Single layers: ionisation energy and mean nearest-neighbour distance

Below are ionisation energy and mean nearest-neighbour distance of 9 single layers. All values come from PBEsol calculations in GPAW.

| crystal | ionisation energy (eV) | mean nearest-neighbour distance (Å) |
|---|---|---|
| GeSb2Te4 | 4.867 | 2.9451 |
| GeIBr | 5.906 | 2.8601 |
| HfPtSe4 | 5.088 | 2.5556 |
| Ga4Se3S | 5.966 | 2.4077 |
| Ga3Se2S | 5.984 | 2.4053 |
| ZnAl2Se4 | 4.694 | 2.3965 |
| ZnAl2S4 | 5.091 | 2.2597 |
| ZnAl2O4 | 4.752 | 1.8014 |
| MoO3 | 8.528 | 1.7509 |

Of the crystals listed, MoO3 has the highest ionisation energy (8.528 eV) and ZnAl2Se4 the lowest ionisation energy (4.694 eV). In this set, the ionisation energy does not follow the mean nearest-neighbour distance in any clear way.